Results for films with (001) faces (work function and density of states near the Fermi level)

What follows are calculated work function and density of states near the Fermi level for 10 films with (001) faces. I did the calculations in GPAW at the PBEsol level.

| crystal | crystal structure | film | work function (eV) | DOS within 0.2 eV of the Fermi level (states/eV per atom) |
|---|---|---|---|---|
| CuAu2(001) | C2/c | 11.4 Å | 5.2 | 0.3 |
| FeCo(001) | Imma | 11.9 Å | 5.0 | 0.8 |
| FeCo2Pt(001) | – | 9 Å, Fe at the surface | 4.9 | 1.0 |
| AuSn4(001) | Ccce | 9.8 Å | 4.4 | 0.5 |
| Ta3Si2Ge4(001) | C222 | 13.4 Å | 4.4 | 0.7 |
| Al9Pt2(001) | P2_1/c | 4.4 Å | 4.4 | 0.5 |
| InCu2Au2Sn(001) | – | 13 Å, In at the surface | 4.4 | 0.4 |
| MgPb(001) | Pmma | 16.0 Å | 3.9 | 0.5 |
| MgFe2O3(001) | I4/mmm | 12.9 Å | 3.3 | 0.5 |
| Zr2HfN3(001) | Immm | 14.4 Å | 2.9 | 0.4 |

In this table, density of states near the Fermi level does not follow work function in any consistent direction. I get the highest density of states near the Fermi level for FeCo2Pt(001) (1.0 states/eV per atom) and the lowest density of states near the Fermi level for CuAu2(001) (0.3 states/eV per atom). Among the 3 crystals that contain iron, the mean density of states near the Fermi level is 0.8 states/eV per atom, compared with 0.5 states/eV per atom for the remaining ones.